Below are 18 films with (001) faces, each with its band gap, ionisation energy and electron affinity as calculated with PBE in GPAW. The geometries come from an earlier relaxation with PBEsol, not from the method used for the values.

| crystal | crystal structure | film | band gap (eV) | ionisation energy (eV) | electron affinity (eV) |
|---|---|---|---|---|---|
| GeSnO4(001) | P-42_1m | 18.3 Å | 0.2 | 5.80 | 5.65 |
| Ta3In3Se4O8(001) | – | 8 Å, Se at the surface | 0.4 | 5.84 | 5.44 |
| ZnWO4(001) | – | 7 Å, O at the surface | 2.2 | 7.59 | 5.38 |
| TiO2(001) | I4_1/amd | 7.2 Å | 1.6 | 6.21 | 4.61 |
| OsSe2(001) | – | 9 Å, Se at the surface | 0.3 | 4.74 | 4.45 |
| Ta2SbN5(001) | – | 10 Å, Sb at the surface | 0.6 | 4.99 | 4.41 |
| SiO2(001) | – | 9 Å, O at the surface | 3.7 | 8.06 | 4.34 |
| Hf2SeO3(001) | – | 10 Å, Se at the surface | 2.0 | 6.18 | 4.14 |
| Si(001) | diamond | 14.9 Å, H-capped | 1.0 | 4.84 | 3.81 |
| PbTe(001) | rock salt | 9.6 Å | 0.8 | 4.45 | 3.68 |
| HfTiO4(001) | P2/c | 5.0 Å | 2.7 | 5.97 | 3.23 |
| CO2(001) | P4_12_12 | 5.6 Å | 5.4 | 8.58 | 3.19 |
| ZrO2(001) | I4_1/amd | 10.7 Å | 3.2 | 5.93 | 2.72 |
| Sc3Al2N5(001) | Immm | 22.8 Å | 0.5 | 3.10 | 2.58 |
| HfO2(001) | rutile | 8.0 Å | 3.2 | 5.21 | 2.00 |
| Li4NF(001) | I4_1/a | 9.8 Å | 0.9 | 2.44 | 1.49 |
| KCl(001) | rock salt | 9.4 Å | 4.9 | 6.15 | 1.22 |
| RbLiF2(001) | C2/c | 11.6 Å | 5.1 | 6.03 | 0.89 |

The ionisation energy ranges from 2.44 eV for Li4NF(001) up to 8.58 eV for CO2(001). Crystals with a larger band gap mostly have a higher ionisation energy too. GeSnO4(001) and Li4NF(001) are one counterexample. The band gap of Li4NF(001) (0.9 eV) is larger than that of GeSnO4(001) (0.2 eV), but the ionisation energy of Li4NF(001) (2.44 eV) is lower than that of GeSnO4(001) (5.80 eV). Split the table: 3 crystals contain nitrogen. Their mean ionisation energy is 3.51 eV, against 6.11 eV for the rest.